Films that contain oxygen: computed surface energy and mean nearest-neighbour distance

The table below lists the surface energy and mean nearest-neighbour distance of 8 films that contain oxygen, calculated with SevenNet-0 in SevenNet.

| crystal | crystal structure | film | surface energy (J/m²) | mean nearest-neighbour distance (Å) |
|---|---|---|---|---|
| AlAsN2O(010) | Cc | 5.8 Å | 1.5 | 1.7380 |
| ScAlCu2O4(11-20) | P-3m1 | 6.0 Å | 0.8 | 1.8563 |
| TiIrO4(100) | I-4m2 | 5.8 Å | 0.7 | 1.9158 |
| HfGeO4(100) | I-4m2 | 5.7 Å | 0.7 | 1.8730 |
| Sc2SeSO(11-20) | P6_3mc | 7.1 Å | 0.5 | 2.2711 |
| Sr4Sb2O(100) | I4/mmm | 10.0 Å | 0.5 | 2.8433 |
| Sr4As2O(100) | I4/mmm | 9.6 Å | 0.5 | 2.7580 |
| CsRbCu2O4(010) | Amm2 | 12.7 Å | 0.2 | 2.0909 |

A higher surface energy mostly goes together with a smaller mean nearest-neighbour distance in this table. Exceptions exist, such as Sr4Sb2O(100) compared with CsRbCu2O4(010). The surface energy of Sr4Sb2O(100) (0.5 J/m²) is higher than that of CsRbCu2O4(010) (0.2 J/m²), but its mean nearest-neighbour distance (2.8433 Å) is larger than 2.0909 Å. The lowest surface energy is obtained for CsRbCu2O4(010) (0.2 J/m²) and the highest surface energy for AlAsN2O(010) (1.5 J/m²).